**Table of crystals of space group R3m with their formation energy, minimum direct gap and mean nearest-neighbour distance**

The table lists the formation energy, minimum direct gap and mean nearest-neighbour distance of 20 crystals of space group R3m, calculated with PBEsol in VASP. We take the mean atomic mass from the chemical formula. No calculation is needed for it.

```
crystal	formation energy (eV/atom)	mean atomic mass (u)	minimum direct gap (eV)	mean nearest-neighbour distance (Å)
Ge4SnTe4S	-0.16	95	0.4	2.812
Cs2SI3Br3	-0.94	102	1.1	2.876
Zn4HgSeS4	-0.63	67	0.9	2.352
Zn3Cd2Te5	-0.37	106	0.8	2.666
Ge2TeS	-0.16	76	0.4	2.703
LiCSN	-0.35	16	4.8	1.479
In4CdP4S	-0.28	73	0.5	2.522
AlGa4N5	-0.79	38	2.0	1.928
HfSi3C4	-0.11	39	1.4	1.920
B5As4P	-0.10	38	2.5	2.029
ZnInAsTe	-0.29	96	0.2	2.530
Al5Ga2N7	-1.24	27	3.0	1.899
ScCuSO	-1.78	39	1.1	2.129
AlGa2BP4	-0.27	38	0.9	2.206
NaAsNF	-0.94	33	2.1	2.104
AlIn4AsP4	-0.25	69	0.5	2.500
Al3GaSb4	-0.11	80	0.6	2.662
Ca2TiSnO6	-2.72	34	3.1	2.038
In4CdP4Se	-0.26	77	0.4	2.542
Ti2NiPtSn2	-0.71	98	1.0	2.558
```

Of all entries, Cs2SI3Br3 has the largest mean nearest-neighbour distance, at 2.876 Å, and LiCSN the smallest mean nearest-neighbour distance, at 1.479 Å. When we move to crystals whose mean nearest-neighbour distance is larger, the mean atomic mass mostly becomes higher too.

Compare Ge2TeS with ZnInAsTe: the mean nearest-neighbour distance is 2.703 Å for Ge2TeS and 2.530 Å for ZnInAsTe, while the mean atomic mass is 76 u and 96 u. So the crystal with the larger mean nearest-neighbour distance here has the lower mean atomic mass. Compare NaAsNF with HfSi3C4 as well. Here the larger mean nearest-neighbour distance belongs to NaAsNF (2.104 Å, while HfSi3C4 has 1.920 Å), and still NaAsNF shows a lower mean atomic mass, namely 33 u against 39 u.